This update covers 14 point defects in crystals that contain indium, with the change in volume per atom, distance to the site's neighbours and maximum gap near the Fermi level of each calculated with PBEsol in VASP 6.6.1.

```json
[
  {"crystal": "Ga2InN3", "crystal structure": "Cmc2_1", "defect": "Mg-doped, cell of 24 atoms", "change in volume (%)": -1.61, "mean distance to neighbours (Å)": 2.08, "max. gap near the Fermi level (eV)": 1.14},
  {"crystal": "InAlSb2", "crystal structure": "P3m1", "defect": "11.1% Zn", "change in volume (%)": -1.50, "mean distance to neighbours (Å)": 2.61, "max. gap near the Fermi level (eV)": 0.48},
  {"crystal": "AlGa3In2N6", "crystal structure": "P3m1", "defect": "8.33% Cd", "change in volume (%)": 1.38, "mean distance to neighbours (Å)": 2.18, "max. gap near the Fermi level (eV)": 0.72},
  {"crystal": "ScGaIn2N4", "crystal structure": "P3m1", "defect": "Sn-doped, cell of 32 atoms", "change in volume (%)": 2.26, "mean distance to neighbours (Å)": 2.14, "max. gap near the Fermi level (eV)": 0.32},
  {"crystal": "YScInN3", "crystal structure": "I4mm", "defect": "3.7% O", "change in volume (%)": -0.10, "mean distance to neighbours (Å)": 2.39, "max. gap near the Fermi level (eV)": 0.61},
  {"crystal": "Y3InN4", "crystal structure": "R-3m", "defect": "Sn-doped, cell of 32 atoms", "change in volume (%)": -0.92, "mean distance to neighbours (Å)": 2.33, "max. gap near the Fermi level (eV)": 0.42},
  {"crystal": "Ga2InAsP2", "crystal structure": "P3m1", "defect": "S-doped, cell of 24 atoms", "change in volume (%)": 1.32, "mean distance to neighbours (Å)": 2.50, "max. gap near the Fermi level (eV)": 0.33},
  {"crystal": "GaInO3", "crystal structure": "R-3", "defect": "12.5% Pb", "change in volume (%)": 3.31, "mean distance to neighbours (Å)": 2.24, "max. gap near the Fermi level (eV)": 1.08},
  {"crystal": "AlInO3", "crystal structure": "R32", "defect": "Sn-doped, cell of 40 atoms", "change in volume (%)": 0.85, "mean distance to neighbours (Å)": 2.13, "max. gap near the Fermi level (eV)": 2.17},
  {"crystal": "Ga2In2AsP3", "crystal structure": "Pmm2", "defect": "8.33% Ge", "change in volume (%)": 0.73, "mean distance to neighbours (Å)": 2.50, "max. gap near the Fermi level (eV)": 0.30},
  {"crystal": "InP", "crystal structure": "I-4m2", "defect": "Sn-doped, +2% biaxial strain in the (001) plane, cell of 32 atoms", "change in volume (%)": 0.69, "mean distance to neighbours (Å)": 2.56, "max. gap near the Fermi level (eV)": 0.27},
  {"crystal": "AlInAsP", "crystal structure": "Pmm2", "defect": "Ge-doped, cell of 24 atoms", "change in volume (%)": 0.37, "mean distance to neighbours (Å)": 2.42, "max. gap near the Fermi level (eV)": 0.20},
  {"crystal": "AlGa2InO6", "crystal structure": "R3", "defect": "Zn-doped, cell of 40 atoms", "change in volume (%)": -1.08, "mean distance to neighbours (Å)": 2.13, "max. gap near the Fermi level (eV)": 2.69},
  {"crystal": "AlGaInN3", "crystal structure": "P3m1", "defect": "8.33% C", "change in volume (%)": 0.90, "mean distance to neighbours (Å)": 2.21, "max. gap near the Fermi level (eV)": 0.70}
]
```

None of the other crystals reaches the distance to the site's neighbours of InAlSb2 with 11.1% Zn, which is 2.61 Å, and none goes below that of Mg-doped Ga2InN3, which is 2.08 Å. As a rough rule here, the larger the maximum gap near the Fermi level, the smaller the distance to the site's neighbours. Compare InAlSb2 with 11.1% Zn with Ge-doped AlInAsP. The maximum gap near the Fermi level is larger for InAlSb2 with 11.1% Zn (0.48 eV against 0.20 eV), but the distance to the site's neighbours of InAlSb2 with 11.1% Zn is larger (2.61 Å against 2.42 Å).